The table lists the work function and density of states near the Fermi level of 8 films with (100) faces, calculated with HSE06 in the unnamed code. Geometries come from a separate, earlier relaxation with r2SCAN.

| crystal | crystal structure | film | work function (eV) | DOS within 0.2 eV of the Fermi level (states/eV per atom) |
|---|---|---|---|---|
| ThPt2B2C(100) | I4/mmm | 3.8 Å | 4.4 | 0.35 |
| RuB2(100) | Pmmn | 18.5 Å | 5.1 | 0.14 |
| Nb8Sn(100) | I4/mmm | 9.8 Å | 3.8 | 0.84 |
| Ca2CuCl2O2(100) | I4/mmm | 7.6 Å | 5.3 | 0.21 |
| YPd2Ge2(100) | I4/mmm | 8.4 Å | 4.3 | 0.46 |
| Hf2TiN3(100) | P2_1/m | 16.2 Å | 3.9 | 0.29 |
| Al4CoNiRu2(100) | I4/mmm | 6.2 Å | 4.7 | 0.32 |
| Ta6Nb(100) | C2/m | 10.3 Å | 4.2 | 0.98 |

No crystal in the table exceeds Ca2CuCl2O2(100) in work function, at 5.3 eV, and none falls below Nb8Sn(100), at 3.8 eV. The density of states near the Fermi level broadly decreases as the work function increases across the table. One departure from this trend concerns ThPt2B2C(100) and Hf2TiN3(100). Although the work function of ThPt2B2C(100) is larger (4.4 eV versus 3.9 eV), its density of states near the Fermi level is higher (0.35 states/eV per atom versus 0.29 states/eV per atom).